### Table of point defects in crystals that contain bismuth: defect formation energy and density of states near the Fermi level

The table lists the defect formation energy and density of states near the Fermi level of 11 point defects in crystals that contain bismuth. All values were calculated with PBE in VASP 6.6.1.

| crystal | crystal structure | defect | defect formation energy (eV) | DOS within 0.4 eV of the Fermi level (states/eV per atom) |
|---|---|---|---|---|
| Mn6SnBi | P-6m2 | Mn vacancy (12-fold site), cell of 23 atoms | 0.53 | 0.99 |
| Pd2BiSb | P-6m2 | Sb-on-Pd antisite, cell of 32 atoms | 1.51 | 0.48 |
| AlGa2Bi3 | P3m1 | Bi-on-Ga antisite (site 2 of 2), cell of 24 atoms | 0.92 | 0.18 |
| Li2ZrRh4Bi | R-3m | Li-on-Zr antisite, cell of 32 atoms | 2.58 | 0.40 |
| CuAuSnBi | P3m1 | Sn-on-Cu antisite, cell of 36 atoms | 0.76 | 0.39 |
| GaInBiAs | Pmm2 | Bi vacancy, +2.4% biaxial strain in the (100) plane, cell of 31 atoms | 1.06 | 0.21 |
| La5Bi3 | P6_3/mcm | B interstitial, cell of 33 atoms | 0.04 | 1.01 |
| In5Bi | R-3m | In vacancy (8-fold site), cell of 23 atoms | 0.43 | 0.47 |
| Mg14AlBi | P-6m2 | Mg vacancy (next to 2 Al and 10 Mg), cell of 31 atoms | 0.78 | 0.45 |
| Zr3Mo3Bi2 | R32 | C interstitial, cell of 33 atoms | 0.57 | 0.68 |
| BaBiO3 | C2/m | Bi vacancy (site 1 of 2), cell of 29 atoms | 4.29 | 0.10 |

The density of states near the Fermi level and the defect formation energy tend to move in opposite directions. A higher density of states near the Fermi level is mostly found with a lower defect formation energy. The Sb-on-Pd antisite in Pd2BiSb is an exception. Its density of states near the Fermi level is higher than that of the Sn-on-Cu antisite in CuAuSnBi (0.48 states/eV per atom against 0.39 states/eV per atom). Yet its defect formation energy, 1.51 eV, is higher than that of the Sn-on-Cu antisite in CuAuSnBi, 0.76 eV. The tendency is likewise broken by the Li-on-Zr antisite in Li2ZrRh4Bi and the Bi-on-Ga antisite in AlGa2Bi3. For the Li-on-Zr antisite in Li2ZrRh4Bi, a density of states near the Fermi level of 0.40 states/eV per atom is obtained. For the Bi-on-Ga antisite in AlGa2Bi3, 0.18 states/eV per atom is obtained. So the Li-on-Zr antisite in Li2ZrRh4Bi has the higher density of states near the Fermi level. Its defect formation energy of 2.58 eV is still higher than that of the Bi-on-Ga antisite in AlGa2Bi3 (0.92 eV). Of all entries, the density of states near the Fermi level of the B interstitial in La5Bi3 is highest (1.01 states/eV per atom). That of the Bi vacancy in BaBiO3 is lowest (0.10 states/eV per atom).